Survey of zirconium vacancies: maximum shift of a host atom and outward shift of the neighbours

This table gives calculated maximum shift of a host atom and outward shift of the neighbours for 13 zirconium vacancies. The method is PET-OMat-S+D3(BJ), and the program is UPET.

```
crystal     crystal structure                                                                defect  max. shift of a host atom (Å)  mean outward shift of neighbours (Å)
ZrHfS4                  P-3m1                                          Zr vacancy, cell of 35 atoms                           1.10                                -0.277
Zr2SeS3                 P-3m1                            Zr vacancy (site 2 of 3), cell of 35 atoms                           1.08                                -0.256
ZrCdSb2                  P3m1                                          Zr vacancy, cell of 35 atoms                           0.22                                -0.088
ZrHf2Se6                P-3m1                                          Zr vacancy, cell of 35 atoms                           0.08                                -0.067
ZrHfSe4                 P-3m1                                          Zr vacancy, cell of 23 atoms                           0.08                                -0.065
ZrTiS4                  P-3m1  Zr vacancy, +1% biaxial strain in the (0001) plane, cell of 23 atoms                           0.05                                -0.041
ZrPtSi                   Pnma                                          Zr vacancy, cell of 23 atoms                           0.13                                -0.034
Ba2ZrTiO6               Fm-3m                                          Zr vacancy, cell of 39 atoms                           0.13                                 0.104
ZrHf2Se3S3               P3m1                                          Zr vacancy, cell of 35 atoms                           1.04                                 0.171
ZrHfO4                 P2_1/m                                          Zr vacancy, cell of 23 atoms                           0.70                                 0.178
Zr2HfSe4S2               P3m1                   Zr vacancy (next to 3 S and 3 Se), cell of 35 atoms                           1.06                                 0.179
ZrZnO3                    R3c                                          Zr vacancy, cell of 39 atoms                           0.51                                 0.188
ZrO2                   P2_1/c                                          Zr vacancy, cell of 23 atoms                           0.65                                 0.189
```

The largest outward shift of the neighbours belongs to the Zr vacancy in ZrO2 (0.189 Å), the smallest outward shift of the neighbours to the Zr vacancy in ZrHfS4 (-0.277 Å). The maximum shift of a host atom does not follow the outward shift of the neighbours in any clear way within this set. Among the 4 crystals that contain oxygen, the mean outward shift of the neighbours is 0.165 Å. The other crystals give a mean of -0.053 Å.